# Density, band gap and volume per atom for a set of crystals of four elements

We calculated the density, band gap and volume per atom for 10 crystals of four elements and collected the results in the table below. The method was SOGGA11, and the program was VASP.

```
crystal     structure  density (g/cm³)  band gap (eV)  volume per atom (Å³)
TiWSiC            R3m             8.31           0.00                  13.6
Cu6BiPS8        F-43m             4.82           0.00                  18.9
HfWSiC            R3m            11.35           0.00                  14.7
CoPt2W2Si4       P3m1            10.66           0.00                  16.1
Zn2GeSnAs4        I-4             5.37           0.33                  24.1
CaAlBiO        P6_3mc             5.13           1.00                  23.7
CaAlSbO        P6_3mc             3.74           1.30                  22.7
Mg2AlAgS4        Aem2             2.85           1.75                  22.7
CaAlAsO        P6_3mc             3.39           2.05                  19.4
BaAlGaO4         P6_3             4.31           4.50                  16.4
```

When we sorted the crystals by band gap, the density mostly went the other way: where the band gap was larger, the density was usually lower. Not all crystals followed this. Compared with Cu6BiPS8, Zn2GeSnAs4 had a larger band gap, 0.33 eV against 0.00 eV, and still a higher density, 5.37 g/cm³ against 4.82 g/cm³. A second case that broke the pattern involved BaAlGaO4 and Mg2AlAgS4. For BaAlGaO4 we obtained a band gap of 4.50 eV and a density of 4.31 g/cm³, and for Mg2AlAgS4 a band gap of 1.75 eV and a density of 2.85 g/cm³. So BaAlGaO4 had the larger band gap, but its density was higher. In the series CaAlAsO 3.39 g/cm³, CaAlSbO 3.74 g/cm³, CaAlBiO 5.13 g/cm³, only one element changed, each time to the next one down the same group. Each step raised the density.